**Change in volume per atom and distance to the site's neighbours of point defects in crystals that contain phosphorus**

The data set covers 12 point defects in crystals that contain phosphorus. For each of them it gives the change in volume per atom and distance to the site's neighbours, calculated with PET-OMAD-S using UPET 0.3.1.

```
crystal	crystal structure	defect	change in volume (%)	mean distance to neighbours (Å)
LiLaSnP2	Pmmm	16.7% Hf	0.692	2.891
CaCuP	P6_3/mmc	S-doped, cell of 24 atoms	-0.139	2.346
InP	zinc blende	6.25% Sn	0.147	2.533
NiMoP	P-62m	As-doped, cell of 27 atoms	1.134	2.289
Ga3AsP2	Cm	5.56% Hg	1.100	2.493
Al3GaAs2P2	Pm	25% Si	0.407	2.411
GaInAsP	C222	25% Ge, −2.4% biaxial strain in the (110) plane	0.964	2.561
NbP	I4_1md	Ta-doped, cell of 36 atoms	-0.047	2.520
GaP	zinc blende	Te-doped, cell of 32 atoms	2.348	2.643
B4PN3	Pmm2	Te-doped, cell of 32 atoms	4.400	2.078
AuPO4	C2/c	4.17% Se	4.878	2.200
In4As3P	P-42m	Sn-doped, +1.6% biaxial strain in the (001) plane, cell of 32 atoms	1.530	2.761
```

Knowing the distance to the site's neighbours of a crystal here says little about its change in volume per atom. Of all entries, LiLaSnP2 with 16.7% Hf has the largest distance to the site's neighbours (2.891 Å) and Te-doped B4PN3 the smallest (2.078 Å).